# Crystals that contain selenium compared by effective electron mass and minimum direct gap

Collected here are 12 crystals that contain selenium together with their effective electron mass and minimum direct gap, as calculated in VASP with PBEsol. The crystal structures had been relaxed beforehand with a different method, PBE.

```
crystal,structure,electron mass (mₑ),minimum direct gap (eV)
Rb5CuSe3,P-62m,0.22,0.43
In2CuSe3Br,P1,0.15,0.51
Ga4Au4TeSe6S,Amm2,0.47,0.59
Lu4ZrSe4O4,C2/m,0.26,0.66
CdPbSeS,R3m,0.21,0.82
Lu4HfSe4O4,C2/m,0.30,0.91
AlBiSe3,R3c,0.97,1.08
CdPbSeS,P3m1,0.22,1.16
Na3NbSe4,I-43m,0.91,1.25
MgZn2Se3,Pmm2,0.12,1.39
In2SeS,Pmn2_1,0.32,1.42
Li2ZnSnSe4,I-4,0.23,1.42
```

In this table, the effective electron mass and the minimum direct gap show no clear relation to each other. The effective electron mass ranges from 0.12 mₑ for MgZn2Se3 up to 0.97 mₑ for AlBiSe3.